For 8 crystals of two elements I calculated the density and volume per atom with PBEsol, using VASP, and collected the results in the table below. The mean atomic mass is listed for reference. It is fixed by the composition, not computed.

\begin{tabular}{lrrrr}
\hline
crystal & structure & density (g/cm³) & volume per atom (Å³) & mean atomic mass (u) \\
\hline
HfO2 & P2\_1/c & 10.3 & 11.3 & 70.16 \\
NiSi & Cm & 6.3 & 11.5 & 43.39 \\
Ta4C3 & Pm-3m & 14.8 & 12.2 & 108.55 \\
NbSi2 & P6\_222 & 5.7 & 14.4 & 49.69 \\
Al3Cu2 & P-3m1 & 4.7 & 14.6 & 41.61 \\
WS2 & Pnnm & 8.4 & 16.4 & 82.65 \\
GaP & C2/m & 4.9 & 17.1 & 50.35 \\
KCl & Cm & 2.4 & 26.3 & 37.27 \\
\hline
\end{tabular}

On the whole, density and mean atomic mass rise together here. Where the density is higher, the mean atomic mass is usually higher as well. Compare NiSi with GaP. Although NiSi has the higher density, 6.3 g/cm³ against 4.9 g/cm³, its mean atomic mass of 43.39 u is lower than that of GaP, 50.35 u. The atoms of GaP are heavier than those of NiSi, yet GaP is the less dense of the two. The reason is that they take up more room: 17.1 Å³ per atom against 11.5 Å³. If you sort by density, Ta4C3 comes out on top with 14.8 g/cm³ and KCl at the bottom with 2.4 g/cm³.